## Table of band gap, effective hole mass and volume per atom for crystals that contain selenium

For 17 crystals that contain selenium, the band gap, effective hole mass and volume per atom were calculated with r2SCAN in VASP and are given in the table.

```json
[
  {"crystal": "Zn2BeHg3Se6", "structure": "Cm", "band gap (eV)": 0.370, "hole mass (mₑ)": 0.14, "volume per atom (Å³)": 25.05},
  {"crystal": "Ag2HgSiTe3Se", "structure": "Cm", "band gap (eV)": 0.448, "hole mass (mₑ)": 0.18, "volume per atom (Å³)": 30.07},
  {"crystal": "Cd5TeSe4", "structure": "I-4m2", "band gap (eV)": 0.882, "hole mass (mₑ)": 0.24, "volume per atom (Å³)": 30.11},
  {"crystal": "Zn3TeSe2", "structure": "P6_3mc", "band gap (eV)": 1.071, "hole mass (mₑ)": 0.29, "volume per atom (Å³)": 24.66},
  {"crystal": "Al2GaAg3Se6", "structure": "C2", "band gap (eV)": 0.931, "hole mass (mₑ)": 0.33, "volume per atom (Å³)": 24.63},
  {"crystal": "ZnCd4Se2S3", "structure": "R3m", "band gap (eV)": 1.047, "hole mass (mₑ)": 0.37, "volume per atom (Å³)": 25.57},
  {"crystal": "AlGa3Cd2Se8", "structure": "C2", "band gap (eV)": 2.038, "hole mass (mₑ)": 0.40, "volume per atom (Å³)": 26.08},
  {"crystal": "Mg4Cd4Te5Se3", "structure": "Pm", "band gap (eV)": 1.644, "hole mass (mₑ)": 0.41, "volume per atom (Å³)": 31.71},
  {"crystal": "CsScSe2", "structure": "R-3m", "band gap (eV)": 1.688, "hole mass (mₑ)": 0.43, "volume per atom (Å³)": 29.39},
  {"crystal": "LuScAl2Se6", "structure": "P2_1/c", "band gap (eV)": 0.820, "hole mass (mₑ)": 0.45, "volume per atom (Å³)": 23.33},
  {"crystal": "Mg2HgSe2S", "structure": "Cmc2_1", "band gap (eV)": 2.041, "hole mass (mₑ)": 0.51, "volume per atom (Å³)": 26.05},
  {"crystal": "Mg4CdSe5", "structure": "R3m", "band gap (eV)": 2.264, "hole mass (mₑ)": 0.52, "volume per atom (Å³)": 26.73},
  {"crystal": "MgZnPbSe3", "structure": "P3m1", "band gap (eV)": 1.368, "hole mass (mₑ)": 0.68, "volume per atom (Å³)": 28.64},
  {"crystal": "Rb2Pt3Se4", "structure": "Fmmm", "band gap (eV)": 1.255, "hole mass (mₑ)": 0.75, "volume per atom (Å³)": 27.91},
  {"crystal": "AlAg2BSe4", "structure": "I-4", "band gap (eV)": 1.787, "hole mass (mₑ)": 0.77, "volume per atom (Å³)": 21.81},
  {"crystal": "Al2Se2S", "structure": "Cm", "band gap (eV)": 1.800, "hole mass (mₑ)": 0.86, "volume per atom (Å³)": 24.06},
  {"crystal": "Cs3AuSe", "structure": "P6_3/mmc", "band gap (eV)": 2.061, "hole mass (mₑ)": 3.07, "volume per atom (Å³)": 55.37}
]
```

The largest volume per atom in the table belongs to Cs3AuSe, at 55.37 Å³, and the smallest to AlAg2BSe4, at 21.81 Å³. The band gap and the volume per atom appear unrelated across these crystals. A similar band gap does not imply a similar volume per atom: AlGa3Cd2Se8 and Cs3AuSe have band gaps of 2.038 eV and 2.061 eV but volumes per atom of 26.08 Å³ and 55.37 Å³.